Table of effective hole mass and minimum direct gap for crystals that contain cadmium

Listed below are 14 crystals that contain cadmium with their effective hole mass and minimum direct gap, all calculated in SIESTA 5.4.2 with PBEsol. All structures come from an earlier relaxation with PBE.

| crystal | structure | hole mass (mₑ) | minimum direct gap (eV) |
|---|---|---|---|
| CdSi2SnO7 | C2 | 1.998 | 2.582 |
| Sc2Zn2CdO6 | R3m | 0.814 | 1.310 |
| ZnCdSn2O4 | Cm | 0.931 | 1.134 |
| MgZnCd2Se4 | Pm | 0.286 | 1.025 |
| AlInCdO4 | R3m | 2.793 | 0.974 |
| ZnBeCd2Se4 | Pm | 0.266 | 0.924 |
| ZnCdTe2 | Pmm2 | 0.151 | 0.751 |
| Zn4CdSeS4 | R3m | 0.398 | 0.727 |
| ZnCd4Te5 | Imm2 | 0.136 | 0.614 |
| CaZnCd2O4 | P3m1 | 0.929 | 0.590 |
| Zn2In2CdO6 | R3m | 1.565 | 0.442 |
| Zn5CdO6 | Pmm2 | 0.270 | 0.439 |
| Zn2Ga2CdO6 | R3m | 1.057 | 0.416 |
| MgZn4CdO6 | P3m1 | 0.614 | 0.348 |

Across these crystals, the minimum direct gap gives no clear guide to the effective hole mass. At 2.582 eV, the minimum direct gap of CdSi2SnO7 is the largest in the table. That of MgZn4CdO6, at 0.348 eV, is the smallest.